## Table of band gap and net spin moment per atom for crystals that contain fluorine

For this exercise we computed the band gap and net spin moment per atom of 8 crystals that contain fluorine with PBE+U, using SIESTA, and collected the results in the following table. Before these calculations, all structures were relaxed with a different method, PBE.

```
crystal,structure,band gap (eV),net moment per atom (μB)
ZnCdCu2F8,Cmme,2.76,0.2
ZnCdCu2F8,Cccm,2.74,0.2
K2FeAgF6,Fm-3m,1.83,0.5
K2NiF4,I4/mmm,5.33,0.0
LiMn2N2F2,Cm,0.68,1.0
LiCoF4,P2_1/c,1.86,0.7
ZnCdCu2F8,I422,2.88,0.2
KNiF3,cubic perovskite,4.54,0.0
```

Crystals with a larger net spin moment per atom tend to have a smaller band gap. Not every pair follows the trend. Compare LiCoF4 and K2FeAgF6: the net spin moment per atom is 0.7 μB for LiCoF4 and 0.5 μB for K2FeAgF6, while the band gap is 1.86 eV and 1.83 eV, so here the band gap is larger for the crystal whose net spin moment per atom is larger. The band gap ranges from 0.68 eV for LiMn2N2F2 up to 5.33 eV for K2NiF4. If we split the table into the 3 crystals that contain potassium and the remaining ones, the mean band gap is 3.90 eV for the first group and 2.18 eV for the second.